The data cover 8 point defects in crystals that contain palladium. For each one the table gives the outward shift of the neighbours and maximum shift of a host atom. We calculated them with PET-OMAD-S, using UPET.

```
crystal      crystal structure                                                       defect  mean outward shift of neighbours (Å)  max. shift of a host atom (Å)
La2CuPdSb4               P-4m2                          La-on-Pd antisite, cell of 32 atoms                                 0.281                          0.764
Ni2Pd2Si3Ge                 Pm                   Si vacancy (site 3 of 3), cell of 31 atoms                                 0.006                          0.186
PdSe2                     Pa-3                                 Se vacancy, cell of 23 atoms                                 0.003                          0.180
Pd3PtSiGe3                  Pm                                 Si vacancy, cell of 31 atoms                                 0.088                          0.159
PdPtGe                   P-62m  Pt-on-Ge antisite (next to 3 Pd and 6 Pt), cell of 27 atoms                                 0.082                          0.116
CuPd7                    Fm-3m        Pd vacancy (next to 2 Cu and 10 Pd), cell of 31 atoms                                -0.042                          0.056
CaPd2P2                 I4/mmm                                 Ca vacancy, cell of 24 atoms                                -0.005                          0.026
AuPd                      R-3m                          Pd-on-Au antisite, cell of 32 atoms                                -0.015                          0.018
```

In most cases, the maximum shift of a host atom is larger where the outward shift of the neighbours is larger. This is a tendency, not a rule. Compare the Si vacancy in Pd3PtSiGe3 and the Si vacancy in Ni2Pd2Si3Ge. The Si vacancy in Pd3PtSiGe3 has the larger outward shift of the neighbours, 0.088 Å against 0.006 Å. But its maximum shift of a host atom is smaller, 0.159 Å against 0.186 Å. The outward shift of the neighbours is largest for the La-on-Pd antisite in La2CuPdSb4 and smallest for the Pd vacancy in CuPd7. The values are 0.281 Å and -0.042 Å.